# Computed elastic constant C12, maximum zone-centre phonon frequency without LO shift and longitudinal speed of sound of crystals that contain palladium

The table holds calculated elastic constant C12, maximum zone-centre phonon frequency without LO shift and longitudinal speed of sound. It covers 20 crystals that contain palladium. The method is PET-OMat-S, and the program is UPET 0.3.1.

```
crystal      structure  C12 (GPa)  max. phonon at Γ, no LO shift (cm⁻¹)  longitudinal speed of sound (km/s)
NiPd2IrSi2        P3m1      171.1                                 381.4                               4.559
Ni2Pd2SiGe        P4mm      160.3                                 401.2                               5.206
CoNi4Pd2Pt        P4mm      146.6                                 256.4                               4.995
CoNi2Pd          P-6m2      145.1                                 294.8                               5.423
CoNi4Pd5         P-6m2      139.9                                 245.6                               4.974
Fe3PdPt3            R3      135.9                                 204.4                               4.258
Ni2PdPt           P4mm      135.6                                 254.6                               4.732
Mn5Co4Pd        P4/mmm      126.2                                 301.6                               5.943
DyFePd4          P-6m2       98.0                                 270.6                               4.283
Ti2PdSi2        P4/mbm       97.2                                 470.9                               6.932
InCuPd2           P3m1       92.5                                 217.3                               3.874
NiPdBiSb          P3m1       71.7                                 203.8                               3.547
Al2PdSi2         P-3m1       67.8                                 424.1                               5.563
Ag2PdSn           P3m1       64.7                                 184.7                               3.192
MnFe4Ni3Pd2       P4mm       63.0                                 266.4                               5.593
In4CuPd           I422       56.0                                 176.6                               3.141
In4NiPd         P4/mmm       55.4                                 171.3                               3.656
PdSnSb2            R3m       41.4                                 184.9                               3.109
BaPd2Sb2        P4/mmm       37.0                                 174.3                               3.432
ZrPdTe4          P-3m1       28.2                                 217.5                               2.667
```

The longitudinal speeds of sound mostly follow the maximum zone-centre phonon frequencies without LO shift. A crystal with a higher maximum zone-centre phonon frequency without LO shift usually has a higher longitudinal speed of sound. Compare ZrPdTe4 with In4NiPd. The maximum zone-centre phonon frequency without LO shift of ZrPdTe4, 217.5 cm⁻¹, is higher than the 171.3 cm⁻¹ of In4NiPd. The longitudinal speed of sound of ZrPdTe4, 2.667 km/s, is lower than the 3.656 km/s of In4NiPd. This goes against the tendency. The longitudinal speed of sound ranges from 2.667 km/s for ZrPdTe4 to 6.932 km/s for Ti2PdSi2. For the 4 crystals that contain silicon, the longitudinal speed of sound averages 5.565 km/s. For all others it averages 4.176 km/s.